**Calculated maximum atomic spin moment, density and volume per atom for crystals of space group I4/mmm**

Listed below are 6 crystals of space group I4/mmm together with their maximum atomic spin moment, density and volume per atom, each obtained from a BEEF-vdW calculation in VASP 6.6.1.

```
crystal   max. spin moment of an atom (μB)  density (g/cm³)  volume per atom (Å³)
Ti3Cu4                               0.341            6.629                14.235
Ti3Co4                               1.382            6.791                13.252
Fe2CoPt5                             3.165           16.265                14.625
Fe2NiPt5                             3.215           16.246                14.640
Fe2PdPt5                             3.269           16.343                15.159
MnFe2Pt5                             3.813           15.805                14.998
```

Crystals with a larger maximum atomic spin moment tend, on the whole, to have a larger volume per atom as well. Ti3Co4 and Ti3Cu4 illustrate an exception: the maximum atomic spin moment of Ti3Co4 (1.382 μB) is larger than that of Ti3Cu4 (0.341 μB), but the volume per atom of Ti3Co4 (13.252 Å³) is smaller than that of Ti3Cu4 (14.235 Å³). At 3.813 μB, the maximum atomic spin moment of MnFe2Pt5 exceeds that of every other entry, and at 0.341 μB, the maximum atomic spin moment of Ti3Cu4 is below all the rest.